### Calculated band gaps of crystals that contain magnesium

This table gives the band gaps of 6 crystals that contain magnesium as calculated with TASK in GPAW 26.7.0. The structures used here had been relaxed beforehand with a different method, r2SCAN. The column of mean atomic mass comes from the formula, not from the calculations.

| crystal | band gap (eV) | mean atomic mass (u) |
|---|---|---|
| MgO (P4_2/mnm) | 5.89 | 20.15 |
| Mg2SiGeN4 (I-4) | 4.93 | 25.67 |
| LaLuMgO4 (I4mm) | 4.30 | 57.45 |
| MgSb2O6 (P4_2/mnm) | 2.97 | 40.42 |
| MgTe (rock salt) | 2.36 | 75.95 |
| Mg2AgSb (Heusler) | 0.00 | 69.56 |

The largest band gap in this set belongs to MgO (5.89 eV) and the smallest to Mg2AgSb (0.00 eV). As a rule, where the band gap is larger, the mean atomic mass is lower. The tendency does not hold for LaLuMgO4 compared with MgSb2O6. With 4.30 eV its band gap is larger than the 2.97 eV of MgSb2O6, while its mean atomic mass of 57.45 u is higher than 40.42 u. The 3 crystals that contain oxygen have a mean band gap of 4.39 eV, the others one of 2.43 eV.